# Calculated effective electron mass, minimum direct gap and effective hole mass for crystals that contain sulfur

Each row is one of 13 crystals that contain sulfur, with its calculated effective electron mass, minimum direct gap and effective hole mass. The method was PBEsol, and the program was VASP 6.6.1.

| crystal | structure | electron mass (mₑ) | minimum direct gap (eV) | hole mass (mₑ) |
|---|---|---|---|---|
| Mg4PbS5 | I4/mmm | 0.47 | 0.56 | 0.10 |
| MgZn2TeS2 | P3m1 | 0.15 | 0.46 | 0.26 |
| InCd2AgS4 | Pmn2_1 | 0.10 | 0.70 | 0.28 |
| MgCd5Se4S2 | P3m1 | 0.10 | 0.76 | 0.29 |
| ZnHgSnS4 | I-4 | 0.17 | 1.23 | 0.34 |
| Zn3SeS2 | P31m | 0.15 | 1.73 | 0.36 |
| Mg2Zn3Se2S3 | R3m | 0.17 | 1.83 | 0.40 |
| Zn3Cd2HgS6 | P3m1 | 0.12 | 0.68 | 0.40 |
| LaYAl2S6 | R32 | 0.78 | 1.34 | 0.45 |
| CdSnSeS | R3m | 0.49 | 1.20 | 0.47 |
| LaTaS2O2 | R-3m | 0.41 | 0.64 | 0.77 |
| Na6AsPSe4S4 | P1 | 0.49 | 0.98 | 0.83 |
| K6InAuS4 | R-3 | 1.51 | 0.85 | 2.13 |

- Crystals with a larger effective hole mass tend to have a larger effective electron mass.
- One exception is Zn3Cd2HgS6. Its effective hole mass is larger than that of Mg4PbS5, 0.40 mₑ against 0.10 mₑ. Yet its effective electron mass is smaller, 0.12 mₑ against 0.47 mₑ.
- At the top for effective hole mass stands K6InAuS4, with 2.13 mₑ. At the bottom stands Mg4PbS5, with 0.10 mₑ.